### Calculated substitution energy and change in volume per atom of point defects in crystals that contain magnesium

Listed in this table are 17 point defects in crystals that contain magnesium, together with their substitution energy and change in volume per atom. All values were calculated with PET-OMat-S using UPET 0.3.1.

```
crystal,crystal structure,defect,substitution energy (eV),change in volume (%)
MgZnO2,Pmmm,"Au-doped, cell of 48 atoms",7.4,2.3
MgZnSi2O6,R3,"Bi-doped, cell of 40 atoms",6.9,6.0
MgZnAl4S8,F-43m,"Pb-doped, cell of 28 atoms",3.0,4.2
MgSe,zinc blende,"Au-doped, cell of 54 atoms",3.0,0.2
Mg2Cd2Te3Se,Amm2,"Bi-doped, cell of 32 atoms",2.3,1.8
Mg2InSbN4,Pmn2_1,"Bi-doped, cell of 32 atoms",1.9,1.3
MgTaZnRe,F-43m,"Cr-doped, cell of 32 atoms",1.0,-0.1
MgSnSb2,R3m,"Bi-doped, cell of 28 atoms",0.5,0.7
Mg2Zn2SeS3,P3m1,"Cl-doped, +1.6% biaxial strain in the (0001) plane, cell of 32 atoms",0.4,0.5
Mg2Hg,Pnma,"Sn-doped, cell of 24 atoms",0.2,1.5
BaMg2,P6_3/mmc,"La-doped, cell of 36 atoms",0.2,-1.6
Mg2InAgTe4,I-42m,"Ga-doped, cell of 32 atoms",0.1,-1.3
MgAg3,I4/mmm,"Li-doped, cell of 32 atoms",0.1,-0.5
Mg6GaCu,Amm2,"Li-doped, cell of 32 atoms",-0.3,-0.4
Li3Mg3Ag2,Amm2,"Sn-doped, cell of 32 atoms",-0.5,0.9
MgZn3Cd2O6,P3m1,"In-doped, cell of 36 atoms",-0.6,0.2
Mg2Si,antifluorite,"P-doped, cell of 24 atoms",-0.9,-0.7
```

As a rule, the change in volume per atom and the substitution energy rise together in this table, although individual crystals may depart from this. Compare Sn-doped Mg2Hg and Au-doped MgSe: the change in volume per atom is larger for Sn-doped Mg2Hg (1.5 % against 0.2 %), whereas the substitution energy of Sn-doped Mg2Hg is lower (0.2 eV against 3.0 eV). This does not follow the tendency. Taking separately the 3 crystals that contain oxygen, one obtains a mean change in volume per atom of 2.8 %. The remaining crystals give 0.5 %. At the upper end of the range in change in volume per atom stands Bi-doped MgZnSi2O6, with 6.0 %. At the lower end stands La-doped BaMg2, with −1.6 %.

Defect energies are stated for neutral defects, with atoms exchanged with the pure elements.